The table below lists the Poisson's ratio, formation energy and longitudinal speed of sound of 7 crystals of the Cu3Au type that contain iridium. All values were calculated with PBEsol in GPAW.

| crystal | Poisson's ratio | formation energy (eV/atom) | longitudinal speed of sound (km/s) |
|---|---|---|---|
| CoIr3 | 0.251 | 0.046 | 5.68 |
| NiIr3 | 0.282 | 0.106 | 5.35 |
| Al3Ir | 0.325 | −0.462 | 5.64 |
| NbIr3 | 0.235 | −0.622 | 5.81 |
| InIr3 | 0.345 | 0.150 | 4.66 |
| Co3Ir | 0.206 | 0.052 | 5.50 |
| GaIr3 | 0.357 | −0.033 | 4.80 |

There is a tendency here: a higher Poisson's ratio usually goes along with a lower longitudinal speed of sound. The trend is not followed by CoIr3 and Co3Ir. The Poisson's ratio of CoIr3 is higher (0.251, against 0.206 for Co3Ir), while the longitudinal speed of sound of CoIr3, at 5.68 km/s, is higher than the 5.50 km/s of Co3Ir. Of all the crystals in the table, GaIr3 has the highest Poisson's ratio, 0.357, and Co3Ir has the lowest, 0.206.